# Point defects in crystals that contain bismuth: defect formation energy and maximum shift of a host atom

The 6 point defects in crystals that contain bismuth in the following table are characterised by their defect formation energy and maximum shift of a host atom, each value being the result of a calculation with PBEsol in SIESTA 5.4.2.

```
crystal,crystal structure,defect,defect formation energy (eV),max. shift of a host atom (Å)
YPdBi,half-Heusler,"Y-on-Bi antisite, cell of 24 atoms",2.7,0.10
Li3Bi,Fm-3m,"Bi vacancy, cell of 31 atoms",0.9,0.16
BiSbTe2Se,–,"Bi-on-Se antisite, sheet, cell of 20 atoms",1.9,0.18
BiSbAs2O10,P-1,"O vacancy (site 2 of 5), cell of 27 atoms",1.5,0.25
RbTl2Bi,I4/mmm,"Tl vacancy, −0.8% biaxial strain in the (001) plane, cell of 31 atoms",0.3,0.38
BiSbS3,C2,"Sb-on-Bi antisite, cell of 30 atoms",0.2,0.40
```

Among these crystals the maximum shift of a host atom is largest for the Sb-on-Bi antisite in BiSbS3, at 0.40 Å, and smallest for the Y-on-Bi antisite in YPdBi, at 0.10 Å. Comparing the defect formation energy with the maximum shift of a host atom, one finds that a higher defect formation energy goes with a smaller maximum shift of a host atom in most of the table. A departure from this tendency is seen for the Bi-on-Se antisite in BiSbTe2Se and the Bi vacancy in Li3Bi. Of the two, the Bi-on-Se antisite in BiSbTe2Se has the higher defect formation energy, 1.9 eV compared with 0.9 eV, whereas its maximum shift of a host atom, 0.18 Å, is larger than the 0.16 Å of the Bi vacancy in Li3Bi.

The energies of the defects, all of them neutral, are stated for atoms exchanged with the pure elements.